**Calculated bulk modulus and formation energy across crystals of space group C2/m that contain nitrogen**

Calculations with MACE-MPA-0 in MACE 0.3.16 supply the bulk modulus and formation energy of 14 crystals of space group C2/m that contain nitrogen, which the following table sets side by side. One column, the mean atomic mass, stands apart: the formula determines it, not the calculations.

| crystal | bulk modulus (GPa) | mean atomic mass (u) | formation energy (eV/atom) |
|---|---|---|---|
| ZrTa5N6 | 286.00 | 90.0 | -1.08 |
| ZrTa2N3 | 303.83 | 82.5 | -1.21 |
| Ta5Cr2WN8 | 353.51 | 81.5 | -0.77 |
| Hf3CrN4 | 215.72 | 80.4 | -1.44 |
| WMoN2 | 445.38 | 77.0 | -0.30 |
| CrW3Mo2N6 | 404.47 | 73.3 | -0.31 |
| TiTa2Nb2N5 | 278.87 | 66.6 | -1.14 |
| HfTiN2 | 255.65 | 63.6 | -1.79 |
| ZrHfTi4N6 | 252.83 | 45.4 | -1.74 |
| AlGa4N5 | 212.62 | 37.6 | -0.26 |
| ZrSi3Ge2N8 | 220.62 | 30.9 | -0.49 |
| Sc3Al2N5 | 216.48 | 25.9 | -1.59 |
| YAl5N6 | 221.29 | 25.7 | -1.19 |
| Sc2C3N6 | 141.76 | 19.1 | -0.74 |

The highest bulk modulus belongs to WMoN2 (445.38 GPa) and the lowest to Sc2C3N6 (141.76 GPa). Crystals with a higher mean atomic mass mostly have a higher bulk modulus as well. With a mean atomic mass of 90.0 u, ZrTa5N6 outranks WMoN2 at 77.0 u. Its bulk modulus, however, comes out lower: 286.00 GPa for ZrTa5N6 against 445.38 GPa for WMoN2. Compare Hf3CrN4 with HfTiN2 and the rule fails again. The mean atomic mass is higher for Hf3CrN4, 80.4 u rather than 63.6 u. The bulk modulus, however, is lower for Hf3CrN4: 215.72 GPa, where HfTiN2 has 255.65 GPa. The mean bulk modulus reaches 401.12 GPa in the 3 crystals that contain tungsten and 236.88 GPa in the remaining crystals. The mean atomic mass barely separates Ta5Cr2WN8 (81.5 u) from Hf3CrN4 (80.4 u). The bulk modulus does, with 353.51 GPa against 215.72 GPa.